## Crystals that contain tungsten: Young's modulus and elastic constant C11

For 7 crystals that contain tungsten we ran PET-OMat-S calculations in UPET 0.3.1. The table shows the resulting Young's modulus and elastic constant C11.

| crystal | structure | Young's modulus (GPa) | C11 (GPa) |
|---|---|---|---|
| ReW2O9 | P4/mmm | 322 | 601.0 |
| CrWMo2N4 | P-3m1 | 485 | 546.5 |
| Co2W | cubic Laves | 306 | 380.0 |
| WO3 | P6/mmm | 272 | 362.2 |
| AlCo6W | P-6m2 | 231 | 319.3 |
| Nb2Fe8WMo | P3m1 | 221 | 278.7 |
| BaCaWMoO8 | I-4 | 63 | 103.9 |

If you compare pairs of crystals, the one with the higher Young's modulus mostly also has the higher elastic constant C11. Compare CrWMo2N4 with ReW2O9: CrWMo2N4 has a higher Young's modulus (485 GPa versus 322 GPa), and still its elastic constant C11 of 546.5 GPa is lower than the 601.0 GPa of ReW2O9.